## Point defects in crystals that contain nickel: change in volume per atom, distance to the site's neighbours and density of states near the Fermi level

This brief covers 18 point defects in crystals that contain nickel. Their change in volume per atom, distance to the site's neighbours and density of states near the Fermi level, as listed in the table, were calculated with PBE in the unnamed code.

```
crystal,crystal structure,defect,change in volume (%),mean distance to neighbours (Å),DOS within 0.4 eV of the Fermi level (states/eV per atom)
Ni3Pd2Pt3Si4,Pm,"Ge-doped, cell of 24 atoms",1.120,2.496,0.222
NiPdSiGe,Pmn2_1,"Al-doped, cell of 32 atoms",0.311,2.596,0.307
CoNiPt2Si4,Pm,"Al-doped, cell of 32 atoms",1.618,2.617,0.321
NiMoP2,P6_3/mmc,"W-doped, cell of 32 atoms",0.077,2.553,0.340
NiSi,Pnma,25% Au,10.312,2.658,0.372
In3Ni2,P-3m1,"Cd-doped, cell of 30 atoms",-0.050,2.709,0.381
Ni2SiGe,Pmc2_1,12.5% Co,-0.226,2.543,0.388
Al2NiRu,Heusler,"Au-doped, cell of 32 atoms",1.841,2.656,0.412
GaNi,CsCl type,"Li-doped, cell of 32 atoms",0.551,2.569,0.459
In2Ni3S2,R-3m,"Cd-doped, cell of 28 atoms",-0.066,2.812,0.478
Ni2B,I4/mcm,"Cu-doped, cell of 24 atoms",0.552,2.489,0.596
Ni2CuSn,Amm2,"Ge-doped, cell of 32 atoms",-1.405,2.609,0.610
Cd2Ni3Sn2,C2/m,10% In,-0.027,2.697,0.615
Fe3CoNi3Pt5,P2/m,8.33% Al,0.024,2.673,0.822
Fe6Co6NiPt,P4mm,16.7% Ru,1.444,2.735,0.948
YNi5,P6/mmm,"Sr-doped, cell of 36 atoms",1.074,3.088,1.151
Zr2Ni,I4/mcm,12.5% Ag,2.108,2.837,1.204
Ni4Pd3,R-3m,8.33% Li,-1.075,2.682,1.436
```

Of all entries, the change in volume per atom is largest for NiSi with 25% Au, at 10.312 %, and smallest for Ge-doped Ni2CuSn, at -1.405 %. Within this set, the change in volume per atom shows no consistent dependence on the density of states near the Fermi level. The 5 crystals that contain silicon have a mean change in volume per atom of 2.627 %, compared with 0.388 % for the rest.